Recorded below are the density and mean nearest-neighbour distance of 12 crystals of space group P4/nmm. Every value was calculated with optB88-vdW using VASP.

| crystal | density (g/cm³) | mean nearest-neighbour distance (Å) |
|---|---|---|
| CuI | 5.88 | 2.68 |
| ThBrN | 8.38 | 2.69 |
| AgI | 6.14 | 2.92 |
| BaAlGeF | 4.77 | 2.64 |
| InSb | 6.84 | 3.27 |
| PtSO | 10.29 | 2.30 |
| AlSb | 5.22 | 2.99 |
| MoSO | 5.64 | 2.27 |
| Bi | 9.92 | 3.26 |
| RbCdSb | 5.15 | 3.24 |
| TiCu | 6.47 | 2.60 |
| BaGaGeF | 5.53 | 2.66 |

Of the crystals in the table, InSb has the largest mean nearest-neighbour distance, at 3.27 Å, and MoSO the smallest, at 2.27 Å. Whether the mean nearest-neighbour distance is high or low tells little about the density of these crystals. PtSO and MoSO are close in mean nearest-neighbour distance, at 2.30 Å and 2.27 Å, yet distinctly apart in density, at 10.29 g/cm³ and 5.64 g/cm³.